# On the mean nearest-neighbour distance and Young's modulus of crystals of space group Cm

The table lists the mean nearest-neighbour distance and Young's modulus of 18 crystals of space group Cm, calculated with SevenNet-0+D3(BJ) in SevenNet.

| crystal | mean nearest-neighbour distance (Å) | Young's modulus (GPa) |
|---|---|---|
| Sc2SiGeO7 | 1.757 | 149 |
| Sc2TiSiO7 | 1.783 | 141 |
| Ge4SN4O | 1.853 | 112 |
| AlInO3 | 1.902 | 139 |
| TaNbGa2O8 | 1.903 | 154 |
| Mg2ZrTi3O10 | 1.922 | 158 |
| MgZrTa2O8 | 1.956 | 86 |
| Hf4SN4O | 2.039 | 39 |
| Sc2Cd3SnO8 | 2.093 | 64 |
| AlGaSe3 | 2.443 | 51 |
| AlGaSbAs | 2.505 | 53 |
| Al2Ga2Sb3As | 2.563 | 48 |
| W4Te3Se5 | 2.578 | 44 |
| Mn2Cd2Te3Se | 2.635 | 23 |
| Sc2Sb2Te3Se3 | 2.776 | 39 |
| Bi2TeSe2 | 2.937 | 33 |
| Sb4Te5Se | 2.974 | 34 |
| Bi2Sb4Te7Se2 | 2.985 | 34 |

The mean nearest-neighbour distance ranges from 1.757 Å for Sc2SiGeO7 to 2.985 Å for Bi2Sb4Te7Se2. Crystals with a larger mean nearest-neighbour distance tend to have a lower Young's modulus, though not without exception. Mg2ZrTi3O10 and Sc2TiSiO7 depart from this pattern. The mean nearest-neighbour distance is larger for Mg2ZrTi3O10 (1.922 Å) than for Sc2TiSiO7 (1.783 Å), yet the Young's modulus of Mg2ZrTi3O10, at 158 GPa, is higher than the 141 GPa found for Sc2TiSiO7. For Mg2ZrTi3O10 and MgZrTa2O8, the mean nearest-neighbour distance is almost the same (1.922 Å and 1.956 Å), while the Young's modulus is 158 GPa for the first and 86 GPa for the second.